Calculated minimum direct gap, electron affinity and ionisation energy of films with (0001) faces

The following table contains minimum direct gap, electron affinity and ionisation energy for 8 films with (0001) faces. The values were calculated with Quantum ESPRESSO at the PBE+D3(BJ) level. Prior to these calculations, all structures were relaxed using PBEsol.

```
crystal,crystal structure,film,minimum direct gap (eV),electron affinity (eV),ionisation energy (eV)
SiO2(0001),P3_121,9.1 Å,3.741,4.68,8.4
GeO2(0001),P3_221,9.5 Å,3.461,4.82,8.2
Al2O3(0001),R-3c,13.0 Å,4.877,1.66,6.5
Si3N4(0001),P6_3/m,7.3 Å,1.959,3.81,5.8
In2O3(0001),R-3c,4.8 Å,1.305,4.29,5.6
Bi(0001),R-3m,3.9 Å,0.500,4.14,4.6
CaMg2Sb2(0001),P-3m1,7.5 Å,1.646,2.50,4.0
C(0001),P6_3/mmc,"10.4 Å, H-capped",2.426,0.86,3.3
```

The ionisation energy is mostly higher where the electron affinity is larger. An exception is formed by Bi(0001) and Al2O3(0001): the electron affinity of Bi(0001) (4.14 eV) is larger than that of Al2O3(0001) (1.66 eV), yet its ionisation energy (4.6 eV) is lower than that of Al2O3(0001) (6.5 eV). When the 4 crystals that contain oxygen are taken separately, their mean ionisation energy is 7.2 eV, against 4.4 eV for all others.